### Volume per atom and density, calculated for crystals that contain potassium

This table holds calculated volume per atom and density for 11 crystals that contain potassium. The method was PET-OMat-S, and the program was UPET 0.3.1. Mean atomic masses come from the formulas, not from the calculations.

| crystal | mean atomic mass (u) | volume per atom (Å³) | density (g/cm³) |
|---|---|---|---|
| K2Te (antifluorite) | 68.60 | 46.5 | 2.45 |
| Cs3KAg2Bi2 (Pm) | 133.94 | 44.3 | 5.02 |
| CsKBr2 (R-3m) | 82.95 | 43.9 | 3.14 |
| RbKLa2Te4 (C2/m) | 114.10 | 40.8 | 4.64 |
| KSb (P2_1/c) | 80.43 | 40.0 | 3.34 |
| KBa2AsBr2 (P-6m2) | 91.41 | 39.7 | 3.82 |
| KS (rock salt) | 35.58 | 34.4 | 1.72 |
| CsK3Ta2Cl12 (P-4m2) | 57.64 | 30.0 | 3.19 |
| K2Zn2CO (P-6m2) | 39.49 | 19.5 | 3.36 |
| KNbO3 (P4mm) | 36.00 | 13.7 | 4.35 |
| KScSn2O6 (P4/mmm) | 41.75 | 13.2 | 5.23 |

- Of all entries, K2Te has the largest volume per atom (46.5 Å³) and KScSn2O6 the smallest (13.2 Å³).
- As a rule, though not in every case, the crystals with a larger volume per atom also have a higher mean atomic mass.
- K2Te and RbKLa2Te4 go against this tendency. The volume per atom of K2Te is 46.5 Å³ and that of RbKLa2Te4 is 40.8 Å³, but the mean atomic mass of K2Te, 68.60 u, is lower than that of RbKLa2Te4, 114.10 u.
- Cs3KAg2Bi2 and CsKBr2 have nearly the same volume per atom, 44.3 Å³ and 43.9 Å³, but clearly different mean atomic masses, 133.94 u and 82.95 u.